Formation energy and volume per atom of crystals of space group Fm-3m that contain oxygen

The table gives calculated formation energy and volume per atom for 11 crystals of space group Fm-3m that contain oxygen. The calculations were done in MACE 0.3.16 at the MACE-MPA-0 level. We did not need any calculation for the mean atomic mass, because it comes straight from the formula.

```
crystal	mean atomic mass (u)	formation energy (eV/atom)	volume per atom (Å³)
La2ScRuO6	52.0	-2.841	13.02
Sr2AlSbO6	42.0	-2.672	12.16
Ba2LuRuO6	64.7	-2.630	14.55
YNbPb2O6	69.2	-2.333	15.16
SrEu2IrO6	68.0	-2.086	15.34
Ba2RuSnO6	59.0	-2.054	14.22
Sr2SnPbO6	59.7	-2.047	14.84
Sr2CdOsO6	57.4	-1.927	14.38
Mg2ZrPbO6	44.3	-1.784	14.35
MgPb2TeO6	66.2	-1.611	13.22
LiOsGe2O6	43.8	-1.011	11.45
```

In general, the mean atomic mass and the volume per atom go up together, although not in every case. This does not hold for MgPb2TeO6 and Sr2CdOsO6, though: the mean atomic mass of MgPb2TeO6 is higher (66.2 u compared with 57.4 u), yet its volume per atom is smaller than that of Sr2CdOsO6 (13.22 Å³ compared with 14.38 Å³). Looking at the volume per atom, the two ends are SrEu2IrO6 (15.34 Å³) and LiOsGe2O6 (11.45 Å³). Whether all of these crystals can be made is not something these calculations answer, and a few exist only on paper.